I calculated the density of states near the Fermi level and work function of 14 films that contain tantalum with HSE06, using the unnamed plane-wave code, and the values are collected in the table below. The structures themselves come from an earlier relaxation with r2SCAN.

\begin{tabular}{lrrrr}
\hline
crystal & crystal structure & film & DOS within 0.2 eV of the Fermi level (states/eV per atom) & work function (eV) \\
\hline
Ta4W(100) & I4/m & 7.3 Å & 0.68 & 4.076 \\
Ta5CoMo4(110) & P4/mmm & 6.8 Å & 0.66 & 4.808 \\
Ta8Co(110) & I4/mmm & 20.3 Å & 0.70 & 4.974 \\
TaPd8(100) & I4/mmm & 12.4 Å & 0.42 & 4.655 \\
TaAlCo2(110) & Heusler & 4.2 Å & 0.22 & 4.811 \\
Ta8Pd(100) & I4/mmm & 14.4 Å & 0.71 & 3.840 \\
Ta6Nb(11-20) & R-3 & 12.3 Å & 1.08 & 4.171 \\
TaSn2(101) & I4/mcm & 10.8 Å & 0.42 & 4.339 \\
Ta8Au(110) & I4/mmm & 6.8 Å & 0.89 & 4.796 \\
Ti2TaBi(110) & P4/mmm & 4.9 Å & 0.79 & 4.194 \\
Ta6Al7(10-11) & R-3m & 8.7 Å & 0.45 & 3.983 \\
TaMoN(110) & P4/nmm & 4.3 Å & 0.34 & 3.786 \\
TaMoO4(100) & Cmmm & 13.9 Å & 0.34 & 4.146 \\
Ta3WMo2(110) & P4/mmm & 4.5 Å & 0.88 & 4.654 \\
\hline
\end{tabular}

Of all the crystals here, Ta6Nb(11-20) has the highest density of states near the Fermi level, 1.08 states/eV per atom, and TaAlCo2(110) the lowest density of states near the Fermi level, 0.22 states/eV per atom. Work function and density of states near the Fermi level don't seem to be connected here in any obvious way. With a work function of 4.808 eV, Ta5CoMo4(110) is close to TaAlCo2(110) at 4.811 eV. Their densities of states near the Fermi level, though, are 0.66 states/eV per atom and 0.22 states/eV per atom.